A table of minimum optical phonon frequency, density and elastic constant C11 for crystals of space group R-3m

What this table holds is the minimum optical phonon frequency, density and elastic constant C11 of 14 crystals of space group R-3m. None of it is measured: every value comes from SevenNet-0 calculations run in SevenNet.

| crystal | min. optical phonon at Γ (cm⁻¹) | density (g/cm³) | C11 (GPa) |
|---|---|---|---|
| KAsO2 | −301 | 4.2 | 179.4 |
| Rb4AsF | −119 | 3.5 | 21.9 |
| BaPbH6 | −57 | 5.3 | 55.5 |
| CoPtRu2Si8 | −36 | 6.4 | 137.6 |
| Hf5Al2C3 | 33 | 10.2 | 225.6 |
| LaY4P5 | 61 | 4.5 | 133.6 |
| Ni3Ir | 69 | 12.6 | 391.3 |
| TiTaW2Mo4 | 75 | 12.6 | 307.4 |
| MgHgS2 | 76 | 4.8 | 49.2 |
| NbCu | 82 | 8.2 | 153.2 |
| AgHF2 | 105 | 4.2 | 36.8 |
| Zr2SN | 106 | 6.2 | 238.6 |
| MgCuO2 | 141 | 5.1 | 178.8 |
| Nb2SiC | 149 | 6.5 | 261.4 |

- Of all the crystals here, the elastic constant C11 is highest for Ni3Ir (391.3 GPa) and lowest for Rb4AsF (21.9 GPa).
- Looking across the table, a higher density tends to come with a higher elastic constant C11.
- Compare BaPbH6 with KAsO2. The density is higher for BaPbH6 (5.3 g/cm³ against 4.2 g/cm³), but the elastic constant C11 of BaPbH6 is lower (55.5 GPa against 179.4 GPa).

A quick word on the negative numbers below. They are imaginary phonon frequencies written with a minus sign, and having even one of them means this form of the structure is not stable.